Distance to the site's neighbours and change in volume per atom computed for point defects in crystals that contain indium

Calculated quantities: distance to the site's neighbours and change in volume per atom. Set: 11 point defects in crystals that contain indium. Method: PBEsol. Program: VASP 6.6.1.

| crystal | crystal structure | defect | mean distance to neighbours (Å) | change in volume (%) |
|---|---|---|---|---|
| Cs2LiInCl6 | Fm-3m | 16.7% O | 2.0118 | -5.3 |
| Ga2InN3 | P3m1 | Mg-doped, cell of 36 atoms | 2.0902 | 0.3 |
| MgAlInO4 | Imma | Hg-doped, cell of 28 atoms | 2.2492 | 1.1 |
| LiInO2 | I4_1/amd | 25% Ni, +1.2% biaxial strain in the (001) plane | 2.2840 | 3.3 |
| Nb4InC3 | P6_3/mmc | 12.5% Zr | 2.3082 | 1.5 |
| Al2GaInAs3P | Amm2 | Hg-doped, cell of 32 atoms | 2.5810 | 1.0 |
| AlIn2SbAs2 | Imm2 | Sn-doped, cell of 30 atoms | 2.6673 | 0.8 |
| GaInAsP | Cm | 16.7% Se | 2.6703 | 1.4 |
| AlInBiAs | R3m | 25% Se | 2.6772 | -1.8 |
| In7Pd3 | Im-3m | Cd-doped, cell of 40 atoms | 2.7906 | -0.2 |
| In2Ag3Sn | P4/mmm | Hg-doped, cell of 24 atoms | 3.0330 | -0.3 |

The largest value of change in volume per atom is found for LiInO2 with 25% Ni, the smallest for Cs2LiInCl6 with 16.7% O. The two values are 3.3 % and -5.3 %. From these data, no systematic connection between change in volume per atom and distance to the site's neighbours can be stated.